## Worked example: volume per atom, density and density of states near the Fermi level of crystals that contain gold

The table below lists the calculated volume per atom, density and density of states near the Fermi level of 6 crystals that contain gold, obtained with PW91 in Quantum ESPRESSO.

```
crystal     structure  volume per atom (Å³)  density (g/cm³)  DOS within 0.2 eV of the Fermi level (states/eV per atom)
MgAuSn   half-Heusler                  23.0            8.187                                                      0.353
Li2TlAu         F-43m                  18.5            9.324                                                      0.318
AuPt        CsCl type                  16.8           19.419                                                      0.758
AuPt          WC type                  16.7           19.451                                                      0.537
AuPd4            R-3m                  15.9           13.029                                                      1.757
Li2GaAu         F-43m                  15.2            7.670                                                      0.304
```

If the crystals are sorted by density of states near the Fermi level, the volume per atom column does not follow in any clear way. The volume per atom ranges from 15.2 Å³ for Li2GaAu up to 23.0 Å³ for MgAuSn.